## Table of density of states near the Fermi level, maximum atomic spin moment and degree of spin polarisation near the Fermi level for crystals that contain sodium

Each row of the table is one of 8 crystals that contain sodium, with its density of states near the Fermi level, maximum atomic spin moment and degree of spin polarisation near the Fermi level as obtained from PBE calculations in SIESTA. The calculations start from structures that were relaxed earlier with PBEsol.

| crystal | DOS within 0.2 eV of the Fermi level (states/eV per atom) | max. spin moment of an atom (μB) | degree of spin polarisation (%) |
|---|---|---|---|
| NaLaTaFeO6 (F-43m) | 0.20 | 3.9 | 8 |
| NaMnH4 (Cmmm) | 0.20 | 2.9 | 69 |
| Na2MnNiO4 (I-4m2) | 0.27 | 3.4 | 26 |
| Cs2NaMnF6 (Fm-3m) | 0.49 | 3.7 | 100 |
| Na2NiGeO4 (P-3m1) | 0.51 | 0.7 | 29 |
| NaScMn4As4 (C2/m) | 0.57 | 2.0 | 14 |
| Na5NiSO2 (P4/mmm) | 0.61 | 0.8 | 100 |
| NaRu3Si2 (P6/mmm) | 0.99 | 0.5 | 4 |

As a general tendency, the density of states near the Fermi level and the maximum atomic spin moment move in opposite directions: crystals whose density of states near the Fermi level is higher usually have a smaller maximum atomic spin moment. NaMnH4 and Cs2NaMnF6 are one counterexample. The density of states near the Fermi level of Cs2NaMnF6 (0.49 states/eV per atom) is higher than that of NaMnH4 (0.20 states/eV per atom), but the maximum atomic spin moment of Cs2NaMnF6 (3.7 μB) is larger than that of NaMnH4 (2.9 μB).